### Calculated effective hole mass, band gap and effective electron mass for crystals of space group R3m

Each row of the table is one of 7 crystals of space group R3m, and the columns give the effective hole mass, band gap and effective electron mass. These numbers were not measured but calculated, with optB86b-vdW in VASP 6.6.1. The crystal structures used here were relaxed beforehand with a different method, PBEsol.

```json
[
  {"crystal": "ScInN2", "hole mass (mₑ)": 0.9, "band gap (eV)": 1.32, "electron mass (mₑ)": 0.206},
  {"crystal": "CsGeI3", "hole mass (mₑ)": 0.2, "band gap (eV)": 0.77, "electron mass (mₑ)": 0.244},
  {"crystal": "BaCaTi2O6", "hole mass (mₑ)": 1.2, "band gap (eV)": 2.30, "electron mass (mₑ)": 0.986},
  {"crystal": "InAlN2", "hole mass (mₑ)": 0.4, "band gap (eV)": 0.89, "electron mass (mₑ)": 0.138},
  {"crystal": "Si3SnO8", "hole mass (mₑ)": 2.2, "band gap (eV)": 3.17, "electron mass (mₑ)": 0.733},
  {"crystal": "CdPbSeS", "hole mass (mₑ)": 0.5, "band gap (eV)": 0.54, "electron mass (mₑ)": 0.211},
  {"crystal": "VGaC2", "hole mass (mₑ)": 0.8, "band gap (eV)": 0.52, "electron mass (mₑ)": 0.563}
]
```

As a rule, crystals with a larger band gap also have a larger effective hole mass, though the rule does not hold in every case. One exception is given by CsGeI3 and VGaC2, with values of band gap of 0.77 eV and 0.52 eV and values of effective hole mass of 0.2 mₑ and 0.8 mₑ. Here the crystal with the larger band gap, CsGeI3, has the smaller effective hole mass.